This table gives calculated values of density of states near the Fermi level and Fermi velocity for 14 crystals with the Heusler structure. The calculations were done with LAK in VASP. Before these calculations, the crystal structures were relaxed with a different method, PBEsol. Unlike the other columns, the mean atomic mass is simply worked out from the formula of each crystal.

| crystal | DOS within 0.2 eV of the Fermi level (states/eV per atom) | mean Fermi velocity (×10⁵ m/s) | mean atomic mass (u) |
|---|---|---|---|
| TbGaAg2 | 0.3 | 7.0 | 111 |
| AlCo2Ru | 0.2 | 8.8 | 61 |
| MgScAg2 | 0.6 | 5.6 | 71 |
| MnCoSn2 | 1.0 | 2.7 | 88 |
| LiAl2Ir | 0.4 | 8.2 | 63 |
| Ca2HgSb | 0.7 | 5.8 | 101 |
| LiGa2Ir | 0.3 | 9.0 | 85 |
| AlCo2Mo | 0.5 | 3.0 | 60 |
| TiZn2Pd | 0.5 | 3.2 | 71 |
| MnRu2Si | 0.5 | 3.7 | 71 |
| LiIn2Ir | 0.3 | 9.6 | 107 |
| LuMnRh2 | 0.4 | 4.6 | 109 |
| MnRh2Sn | 0.2 | 7.3 | 95 |
| Ni2OsSi | 0.8 | 2.4 | 84 |

The highest Fermi velocity in this table is that of LiIn2Ir, 9.6 ×10⁵ m/s, while the lowest is that of Ni2OsSi, 2.4 ×10⁵ m/s. Broadly speaking, where the density of states near the Fermi level is higher, the Fermi velocity is lower. Compare Ca2HgSb with AlCo2Mo. Although Ca2HgSb has the higher density of states near the Fermi level of the two (0.7 states/eV per atom and 0.5 states/eV per atom), its Fermi velocity of 5.8 ×10⁵ m/s is higher than the 3.0 ×10⁵ m/s of AlCo2Mo.